Calculation setup: rev-vdW-DF2, code VASP 6.6.1. The table gives mean nearest-neighbour distances for 12 crystals that contain tellurium. The mean atomic mass is not a calculated result. It follows directly from the formula.

```
crystal,mean nearest-neighbour distance (Å),mean atomic mass (u)
Bi5SbTe9 (Cm),3.10,154.34
Hg2TeSe (R3m),2.73,151.94
Bi2Te (P4/nmm),3.22,181.85
Ge2Sn2TeSe3 (Pm),2.71,93.40
Sn2Sb2Te4S (P-3m1),3.02,113.71
ZnPbTe2 (Pmn2_1),2.73,131.94
V2TeS3 (P3m1),2.41,54.28
SiTe2 (Ibam),2.55,94.43
GeSnTe2 (P4mm),2.99,111.63
GeSb2Te3Se (R3m),2.94,111.13
GeTe (Pnma),2.91,100.11
KNaGa2Te4 (I422),2.87,88.99
```

Of all entries, Bi2Te has the largest mean nearest-neighbour distance, at 3.22 Å. V2TeS3 has the smallest, at 2.41 Å. There is a positive tendency between mean atomic mass and mean nearest-neighbour distance. Where the mean atomic mass is higher, the mean nearest-neighbour distance is mostly larger too. Compare Hg2TeSe with GeSb2Te3Se: mean atomic mass 151.94 u against 111.13 u, so Hg2TeSe has the higher mean atomic mass. Its mean nearest-neighbour distance, 2.73 Å, is still smaller than the 2.94 Å of GeSb2Te3Se.